Calculated densities of states near the Fermi level of crystals of two elements

The table lists the densities of states near the Fermi level of 17 crystals of two elements, as calculated with PW91 in Quantum ESPRESSO. The structures used here had been relaxed beforehand with PBEsol. Unlike the other columns, the mean atomic mass follows directly from the formula.

| crystal | structure | DOS within 0.2 eV of the Fermi level (states/eV per atom) | mean atomic mass (u) |
|---|---|---|---|
| NaSn3 | Cu3Au type | 0.433 | 94.8 |
| Si4C | R-3m | 0.150 | 24.9 |
| ScP | rock salt | 0.127 | 38.0 |
| Sn5Bi3 | R3m | 0.503 | 152.6 |
| LaAu | Cmcm | 0.728 | 167.9 |
| WMo | Pmmm | 0.528 | 139.9 |
| LaPt | Cmcm | 0.727 | 167.0 |
| MoN | wurtzite | 0.638 | 55.0 |
| AlCo | CsCl type | 0.409 | 43.0 |
| Hf2N | rutile | 0.418 | 123.7 |
| Ta2Ga3 | P4/m | 0.476 | 114.2 |
| Zr2Si | I4/mcm | 0.537 | 70.2 |
| ZrHf9 | P-6m2 | 0.744 | 169.8 |
| TaAs | NiAs type | 0.300 | 127.9 |
| PdBi | NiAs type | 0.472 | 157.7 |
| ZrW9 | P-6m2 | 1.019 | 174.6 |
| HfC | rock salt | 0.140 | 95.3 |

Crystals with a higher density of states near the Fermi level tend to have a higher mean atomic mass as well. An exception is found in MoN and TaAs: the density of states near the Fermi level of MoN is higher (0.638 states/eV per atom against 0.300 states/eV per atom), yet its mean atomic mass is lower (55.0 u against 127.9 u).